# Crystals of space group P3m1 that contain nitrogen and their elastic constant C13, transverse speed of sound, elastic constant C12 and elastic constant C11

For 9 crystals of space group P3m1 that contain nitrogen we ran MACE-MPA-0 calculations in MACE 0.3.16. The table shows the resulting elastic constant C13, transverse speed of sound, elastic constant C12 and elastic constant C11.

\begin{tabular}{lrrrr}
\hline
crystal & C13 (GPa) & transverse speed of sound (km/s) & C12 (GPa) & C11 (GPa) \\
\hline
In6Sb2P3N & 41.47 & 1.7 & 50.4 & 76 \\
TiWN & 136.50 & 1.9 & 108.0 & 301 \\
ZrWN & 147.79 & 1.9 & 129.3 & 301 \\
HfWN & 171.38 & 1.9 & 136.3 & 330 \\
ZrHf2WN4 & 156.92 & 3.2 & 170.2 & 430 \\
Ta2V3CN4 & 147.74 & 3.0 & 200.9 & 459 \\
TaW2CN2 & 207.31 & 2.7 & 231.1 & 501 \\
HfWMo2N4 & 230.76 & 3.6 & 231.4 & 514 \\
TiNb4CN4 & 198.46 & 4.0 & 232.2 & 545 \\
\hline
\end{tabular}

If you compare pairs of crystals, the one with the higher elastic constant C11 mostly also has the higher transverse speed of sound. An example that breaks the pattern: TaW2CN2 (elastic constant C11 501 GPa, transverse speed of sound 2.7 km/s) and ZrHf2WN4 (elastic constant C11 430 GPa, transverse speed of sound 3.2 km/s). Although the elastic constant C11 of TaW2CN2 is higher, its transverse speed of sound is lower. TiNb4CN4 comes out on top in transverse speed of sound, at 4.0 km/s, while In6Sb2P3N sits at the bottom with 1.7 km/s.